Calculated effective hole mass and volume per atom of crystals of space group P3m1 that contain oxygen

This table collects effective hole mass and volume per atom for 13 crystals of space group P3m1 that contain oxygen, each calculated with LDA in VASP.

```
crystal	hole mass (mₑ)	volume per atom (Å³)
BaGeCO	2.14	16.8
LaScO3	2.09	13.2
Hf3SnO8	1.66	29.0
Rb2KTaNb2O9	1.41	12.7
Ti3SnO8	1.31	24.9
YAlO3	1.25	11.4
LaAlO3	1.13	12.6
Mg2ZnCdO4	1.08	12.5
Mg2ZnO3	1.01	11.5
Mg3ZnO4	1.00	11.5
LuYO3	0.80	12.4
LuScO3	0.77	11.2
MgZn3O4	0.66	11.5
```

On the whole, volume per atom follows effective hole mass: where the effective hole mass is larger, the volume per atom tends to be larger. Compare YAlO3 with LuYO3. YAlO3 has the larger effective hole mass, 1.25 mₑ against 0.80 mₑ, and still its volume per atom of 11.4 Å³ is smaller than the 12.4 Å³ of LuYO3.

BaGeCO and Hf3SnO8 are another exception. BaGeCO has the larger effective hole mass (2.14 mₑ against 1.66 mₑ), yet its volume per atom is smaller, at 16.8 Å³ compared with 29.0 Å³. Hf3SnO8 and LuScO3 mark the two ends of the range in volume per atom, with 29.0 Å³ and 11.2 Å³.